## Crystals of space group Pm-3m that contain ruthenium, calculated density and volume per atom

The table holds density and volume per atom for 9 crystals of space group Pm-3m that contain ruthenium. The values come from PBE calculations run in VASP 6.6.1. The formula alone determines the mean atomic mass given in the table.

| crystal | density (g/cm³) | volume per atom (Å³) | mean atomic mass (u) |
|---|---|---|---|
| RuBr4 | 4.01 | 34.9 | 84 |
| YRu3Si | 7.88 | 17.7 | 84 |
| NbRu3C | 10.21 | 13.3 | 82 |
| Na3RuOs | 3.98 | 30.1 | 72 |
| Ru3B2 | 8.62 | 12.5 | 65 |
| RuGe4P3 | 5.87 | 17.1 | 61 |
| K3RuP | 1.81 | 45.6 | 50 |
| RuSi4 | 3.64 | 19.4 | 43 |
| Na4Ru | 2.01 | 31.9 | 39 |

Where the density is higher, the volume per atom is mostly smaller. Compare RuBr4 with RuSi4: density 4.01 g/cm³ against 3.64 g/cm³, volume per atom 34.9 Å³ against 19.4 Å³. The density of RuBr4 is higher, yet its volume per atom is larger.

Why is RuBr4 denser than RuSi4 despite more volume per atom? Its mean atomic mass is higher (84 u against 43 u), and this accounts for the difference. The largest volume per atom in the table belongs to K3RuP (45.6 Å³), the smallest to Ru3B2 (12.5 Å³).